### Calculated densities of states near the Fermi level of crystals of three elements

Calculations with PBE in FLEUR MaX-R8.1 gave the densities of states near the Fermi level of the 9 crystals of three elements in this table. The structures had been relaxed beforehand with a different method, PBEsol. Only the mean atomic mass is taken from the formula. The calculations do not supply it.

| crystal | structure | DOS within 0.2 eV of the Fermi level (states/eV per atom) | mean atomic mass (u) |
|---|---|---|---|
| TiNbSi | P3m1 | 0.7 | 56 |
| CoNiW2 | Pmmm | 0.7 | 121 |
| HfCrN2 | P-6m2 | 0.5 | 65 |
| TaNb2N3 | Immm | 0.4 | 68 |
| Ti3NbN4 | P4/mmm | 0.4 | 37 |
| SrHg2As2 | I4/mmm | 0.4 | 128 |
| Cu5AuSn2 | Amm2 | 0.3 | 94 |
| NbWSi4 | P4/mmm | 0.2 | 65 |
| NbVN2 | Imm2 | 0.1 | 43 |

In this table, density of states near the Fermi level and mean atomic mass show no clear relation.